Calculated values (r2SCAN+rVV10, VASP 6.6.1) of the lattice parameter a and band gap are tabulated for 10 crystals of space group P-6m2 that contain lead.

| crystal | a (Å) | band gap (eV) |
|---|---|---|
| LaPbPI2 | 4.7020 | 0.16 |
| CdPbTe2 | 4.5344 | 0.00 |
| YPbPI2 | 4.5104 | 0.90 |
| CdPbSe2 | 4.2936 | 0.00 |
| ScPbPCl2 | 4.2289 | 1.14 |
| Ge3Pb | 4.2230 | 0.00 |
| CdPbS2 | 4.1688 | 0.00 |
| HgPbS2 | 4.1592 | 0.00 |
| BePbS2 | 3.5876 | 1.37 |
| GePbC2 | 3.5082 | 0.39 |

Lattice parameter a: maximum for LaPbPI2 (4.7020 Å), minimum for GePbC2 (3.5082 Å). The lattice parameter a is of no clear help in judging the band gap for these crystals. The lattice parameter a rises step by step along CdPbS2 4.1688 Å, CdPbSe2 4.2936 Å, CdPbTe2 4.5344 Å, where only one element changes, down its group.